The table lists volume per atom, band gap and density for 14 crystals that contain sodium, calculated with WC in SIESTA 5.4.2.

\begin{tabular}{lrrrr}
\hline
crystal & structure & volume per atom (Å³) & band gap (eV) & density (g/cm³) \\
\hline
NaBr & rock salt & 26.43 & 4.19 & 3.23 \\
NaLaSn2O6 & I-42m & 13.19 & 1.51 & 6.24 \\
NaAgO & half-Heusler & 14.67 & 0.00 & 5.54 \\
NaCuO & P4/mmm & 13.89 & 0.29 & 4.09 \\
Na2PIO8 & P3 & 27.88 & 0.00 & 1.65 \\
NaSn3 & Cu3Au type & 26.20 & 0.00 & 6.01 \\
Na2S & antifluorite & 23.43 & 2.45 & 1.84 \\
Na2SnBi5 & I4/mmm & 29.51 & 0.00 & 8.51 \\
NaInO & P4/mmm & 16.83 & 0.00 & 5.06 \\
NaMgAs & P4/nmm & 23.13 & 0.98 & 2.93 \\
NaLi7 & Im-3m & 22.39 & 0.00 & 0.66 \\
Na3BrCl2 & Immm & 23.79 & 4.51 & 2.56 \\
NaSbSe2 & R-3m & 25.85 & 0.68 & 4.86 \\
NaBi3 & Cu3Au type & 30.05 & 0.00 & 8.98 \\
\hline
\end{tabular}

No clear link between the band gap and the volume per atom appears here. Averaged over the 5 crystals that contain oxygen, the volume per atom is 17.29 Å³. For the rest it is 25.64 Å³. The largest volume per atom is found for NaBi3 and the smallest volume per atom for NaLaSn2O6, at 30.05 Å³ and 13.19 Å³.